Calculations with PBEsol, performed in VASP 6.6.1, provide the maximum gap near the Fermi level and change in volume per atom of the 10 point defects in crystals that contain lanthanum gathered in the following table.

| crystal | crystal structure | defect | max. gap near the Fermi level (eV) | change in volume (%) |
|---|---|---|---|---|
| LaBN2 | P-1 | S-doped, cell of 24 atoms | 1.82 | 3.667 |
| LaCO | C2/m | As-doped, cell of 24 atoms | 1.29 | 3.094 |
| LaCuSeO | P4/nmm | 25% Sr | 1.66 | 2.936 |
| LaZnAgAs2 | P3m1 | Pb-doped, cell of 30 atoms | 0.28 | 2.864 |
| LaNbO4 | C2/c | N-doped, cell of 24 atoms | 2.46 | 0.672 |
| La5LuO9 | Cm | 11.1% N | 2.71 | 0.523 |
| LaPtSb | half-Heusler | Sn-doped, cell of 24 atoms | 0.30 | 0.315 |
| La2O3 | P-3m1 | N-doped, cell of 30 atoms | 3.06 | 0.213 |
| LaBiO3 | R3c | Ge-doped, cell of 30 atoms | 1.59 | -2.971 |
| LaAuO2 | P6_3/mmc | 25% Cd | 1.66 | -3.271 |

There is no evident connection here between the maximum gap near the Fermi level and the change in volume per atom. Averaged over the 7 crystals that contain oxygen, the change in volume per atom is 0.171 %, while the remaining crystals average 2.282 %.